**A table of band gaps for crystals that contain gallium**

Below are the band gaps of 6 crystals that contain gallium. They come from PBE calculations in Quantum ESPRESSO. The mean atomic mass follows directly from the composition. It is not computed.

| crystal | structure | mean atomic mass (u) | band gap (eV) |
|---|---|---|---|
| Al3Ga5N8 | Cm | 33.9 | 2.57 |
| LaScGaN3 | P3m1 | 49.3 | 0.76 |
| GaIn2N3 | I-4m2 | 56.9 | 0.00 |
| AlGaInAsP2 | Pmm2 | 58.1 | 1.03 |
| Ga4Sb2AsP | P-4m2 | 78.5 | 0.00 |
| Zn2Ga2Au | Ccc2 | 93.4 | 0.00 |

Crystals with a larger band gap tend to have a lower mean atomic mass. An exception is AlGaInAsP2. Its band gap of 1.03 eV is larger than the 0.76 eV of LaScGaN3. Its mean atomic mass of 58.1 u is higher than the 49.3 u of LaScGaN3.